We computed the formation energies of 11 crystals of space group P-3m1 at the PBEsol level in VASP 6.6.1, and the table gathers the values. The mean atomic mass in the table is not a calculated quantity. It follows directly from the chemical formula.

<table>
<tr><th>crystal</th><th>formation energy (eV/atom)</th><th>mean atomic mass (u)</th></tr>
<tr><td>Mg6SeSO4</td><td>-2.08</td><td>27</td></tr>
<tr><td>Sr2NiPtO6</td><td>-1.68</td><td>53</td></tr>
<tr><td>ZrNb3C2N2</td><td>-1.07</td><td>53</td></tr>
<tr><td>Ti4GaSn</td><td>-0.41</td><td>63</td></tr>
<tr><td>TaVN2</td><td>-1.18</td><td>65</td></tr>
<tr><td>Co3Pd</td><td>0.09</td><td>71</td></tr>
<tr><td>TaNb2P3</td><td>-0.62</td><td>77</td></tr>
<tr><td>SrEuAg2As2</td><td>-0.81</td><td>101</td></tr>
<tr><td>In3Sb2As</td><td>-0.01</td><td>110</td></tr>
<tr><td>SrHg2As2</td><td>-0.44</td><td>128</td></tr>
<tr><td>Ni3Au5Sn8</td><td>-0.26</td><td>132</td></tr>
</table>

Looking at the formation energy, the largest value belongs to Co3Pd (0.09 eV/atom) and the smallest to Mg6SeSO4 (-2.08 eV/atom). Crystals with a higher mean atomic mass tend to have a higher formation energy as well, though not necessarily without exceptions. SrHg2As2 and Co3Pd run against this pattern. SrHg2As2 has the higher mean atomic mass (128 u vs. 71 u), and still its formation energy, -0.44 eV/atom, is lower than the 0.09 eV/atom found for Co3Pd. SrEuAg2As2 and Ti4GaSn form a further exception. At 101 u, SrEuAg2As2 has a higher mean atomic mass than Ti4GaSn, which reaches 63 u. Its formation energy, however, is lower than that of Ti4GaSn, with -0.81 eV/atom against -0.41 eV/atom.